### Computed densities of states near the Fermi level for crystals of four elements

Calculations with PBE+D3(BJ) in VASP supply the densities of states near the Fermi level of 13 crystals of four elements, which the following table sets side by side. Before these calculations, PBE relaxes the crystal structures. The mean atomic mass is simple arithmetic on the formula, not an output of the calculations.

```
crystal	structure	mean atomic mass (u)	DOS within 0.2 eV of the Fermi level (states/eV per atom)
SnGeSiC	P3m1	57.9	0.07
Ga2InBiAs2	P3m1	102.2	0.19
LiLaPbP2	Pmmm	83.0	0.30
Al2Ga2As3N	R3m	54.0	0.08
Si2GeSnC2	P3m1	45.3	0.13
Si2Ge2SnC	Cm	55.4	0.17
Al4AsPS3	P-6m2	34.4	0.17
GaInCuO4	R3m	44.6	0.30
GaIn2As2N	P3m1	77.2	0.11
ZnHgBiBr	P3m1	138.7	0.20
Na2SnPbO4	P-6m2	54.5	0.09
Al4AsPTe3	P-6m2	66.3	0.30
Al4AsPSe3	P-6m2	50.1	0.17
```

This set of crystals reveals no clear connection between the density of states near the Fermi level and the mean atomic mass. Among the crystals, 4 contain tin. Their mean density of states near the Fermi level is 0.12 states/eV per atom, against 0.20 states/eV per atom for all the others.